### The maximum gap near the Fermi level, change in volume per atom and distance to the site's neighbours of indium-doped crystals

This table holds calculated values of the maximum gap near the Fermi level, change in volume per atom and distance to the site's neighbours for 9 indium-doped crystals, obtained with r2SCAN in the unnamed code.

| crystal | crystal structure | defect | max. gap near the Fermi level (eV) | change in volume (%) | mean distance to neighbours (Å) |
|---|---|---|---|---|---|
| Zn4Cd2Te3S3 | Cm | In-doped, cell of 36 atoms | 1.0 | 0.93 | 2.710 |
| Zn2GeSnAs4 | I-4 | In-doped, cell of 40 atoms | 0.5 | -0.18 | 2.612 |
| Ag2GeS3 | Cmc2_1 | In-doped, cell of 36 atoms | 0.9 | 1.06 | 2.472 |
| BP | zinc blende | In-doped, cell of 54 atoms | 1.1 | 3.78 | 2.308 |
| BiFeO3 | R3c | In-doped, cell of 40 atoms | 1.8 | 2.32 | 2.151 |
| MgRh2O4 | spinel | In-doped, cell of 56 atoms | 0.7 | 1.31 | 2.108 |
| MnSiN2 | Pna2_1 | In-doped, cell of 32 atoms | 2.1 | 2.91 | 2.095 |
| LaAlO3 | R-3c | In-doped, cell of 40 atoms | 4.7 | 3.87 | 2.086 |
| GeO2 | P4_2/mnm | In-doped, cell of 24 atoms | 2.3 | 5.31 | 2.077 |

Where the change in volume per atom is larger, the distance to the site's neighbours is mostly smaller. The tendency does not hold for In-doped BP and In-doped MgRh2O4. With 3.78 % against 1.31 %, In-doped BP has the larger change in volume per atom, yet its distance to the site's neighbours is larger: 2.308 Å against 2.108 Å. Splitting the table, we find a mean change in volume per atom of 3.20 % for the 4 crystals that contain oxygen and of 1.70 % for the rest. The change in volume per atom is largest for In-doped GeO2, at 5.31 %, and smallest for In-doped Zn2GeSnAs4, at -0.18 %.